For each of 19 films with (11-20) faces, the table gives the mean nearest-neighbour distance and surface energy as calculated with r2SCAN in VASP.

```
crystal            crystal structure    film  mean nearest-neighbour distance (Å)  surface energy (J/m²)
GaInAs2(11-20)                   R3m   6.2 Å                                2.491                  0.630
SrAlSi(11-20)                  P-6m2   4.2 Å                                2.684                  0.992
ScAlO3(11-20)                    R-3   7.5 Å                                1.883                  1.688
TaNbN2(11-20)                  P-6m2   8.8 Å                                2.149                  3.317
B3SbAs2(11-20)                  P3m1   5.2 Å                                2.076                  1.360
CoPtO2(11-20)                   R-3m   5.6 Å                                1.885                  1.999
ScInO3(11-20)                    R3c   5.4 Å                                2.038                  1.520
GaAlAs2(11-20)                   R3m   6.0 Å                                2.438                  0.842
GaInAsN(11-20)                   R3m   3.6 Å                                2.085                 -0.011
AlGaInAs3(11-20)                P3m1   4.1 Å                                2.430                  0.541
NbVC(11-20)                     P3m1   7.5 Å                                2.021                  3.223
GaIn2Te2Se(11-20)               P3m1   6.3 Å                                2.762                  0.290
ZrHfN2(11-20)                  P-6m2   6.3 Å                                2.123                  2.556
GaAs(11-20)                 wurtzite   4.1 Å                                2.388                  0.532
NaCrS2(11-20)                   R-3m   5.3 Å                                2.410                  1.081
Cd2TeSe(11-20)                  P3m1   8.9 Å                                2.661                  0.241
GaInP2(11-20)                    R3m   8.0 Å                                2.386                  0.721
CdTe(11-20)                 wurtzite  13.8 Å                                2.801                  0.237
ZrB2(11-20)                   P6/mmm   7.9 Å                                2.013                  3.527
```

Crystals with a higher surface energy mostly have a smaller mean nearest-neighbour distance. Against this trend, SrAlSi(11-20) has a mean nearest-neighbour distance of 2.684 Å, which is larger than the 2.085 Å of GaInAsN(11-20), although its surface energy of 0.992 J/m² is higher than the -0.011 J/m² of GaInAsN(11-20).